### A look at density of states near the Fermi level and distance to the site's neighbours in point defects in crystals that contain silicon

Using VASP 6.6.1 and r2SCAN, we calculated the density of states near the Fermi level and distance to the site's neighbours for 9 point defects in crystals that contain silicon, and the table shows the results.

| crystal | crystal structure | defect | DOS within 0.4 eV of the Fermi level (states/eV per atom) | mean distance to neighbours (Å) |
|---|---|---|---|---|
| Hf5Si3 | P6_3/mcm | Ga-doped, cell of 32 atoms | 0.444 | 2.90 |
| YIr2Si2 | P4/nmm | 25% Zn | 0.495 | 2.51 |
| WSiC2 | P3m1 | N-doped, cell of 32 atoms | 0.331 | 1.93 |
| ZrHf2TiSi8 | C222 | 6.25% Al | 0.359 | 2.78 |
| Ta2NbSi6 | C222 | Zr-doped, cell of 36 atoms | 0.283 | 2.74 |
| NiSi | P2_13 | 12.5% Al | 0.400 | 2.60 |
| Ni2Ir3RuSi3 | P3m1 | Ag-doped, cell of 36 atoms | 0.653 | 2.69 |
| SiGe4Sn2Pb | Pm | 25% Bi | 0.256 | 2.76 |
| HfTiSi2 | Pmn2_1 | As-doped, cell of 32 atoms | 0.325 | 2.66 |

- Ga-doped Hf5Si3 has the largest distance to the site's neighbours in the table, at 2.90 Å, and N-doped WSiC2 the smallest, at 1.93 Å.
- Sorting the crystals by density of states near the Fermi level does not bring any clear order to their distances to the site's neighbours.
- Averaged over the 3 crystals that contain hafnium, the distance to the site's neighbours is 2.78 Å. Averaged over all the others, it is 2.54 Å.
- Although the density of states near the Fermi level of N-doped WSiC2 (0.331 states/eV per atom) is close to that of As-doped HfTiSi2 (0.325 states/eV per atom), the two differ clearly in distance to the site's neighbours: 1.93 Å for N-doped WSiC2, 2.66 Å for As-doped HfTiSi2.